## Calculated minimum direct gaps of crystals that contain germanium

The table below gives the minimum direct gaps of 12 crystals that contain germanium, calculated with G0W0@r2SCAN in VASP. For the structures themselves, I relied on an earlier relaxation with HSE06. The column for mean atomic mass requires no calculation, since it follows from the formula.

```
crystal    structure  mean atomic mass (u)  minimum direct gap (eV)
Ge2TeSe          R3m                  88.0                     0.73
Ag2GeS3       Cmc2_1                  64.1                     1.83
SiGe           P-6m2                  50.4                     1.44
SiGe           P-3m1                  50.4                     1.45
Cd4SiGeO8       P2/m                  48.5                     2.21
ZnGeS3           R-3                  46.8                     2.27
ZnGeO3           R-3                  37.2                     4.98
SiGe5N8           Pm                  35.9                     4.63
Si3Ge3N8          C2                  29.6                     5.13
Si3Ge3N8          R3                  29.6                     5.28
MgGeO3           R-3                  29.0                     6.87
Li8GeSnO8       Amm2                  20.8                     6.07
```

The minimum direct gap and the mean atomic mass tend to move in opposite directions: crystals with a larger minimum direct gap mostly show a lower mean atomic mass. An exception can be seen in Ag2GeS3, whose minimum direct gap (1.83 eV) is larger than that of SiGe (P-6m2) (1.44 eV), while its mean atomic mass (64.1 u) is higher than that of SiGe (P-6m2) (50.4 u). The mean minimum direct gap is 5.03 eV for the 4 crystals that contain oxygen, against 2.85 eV for the rest.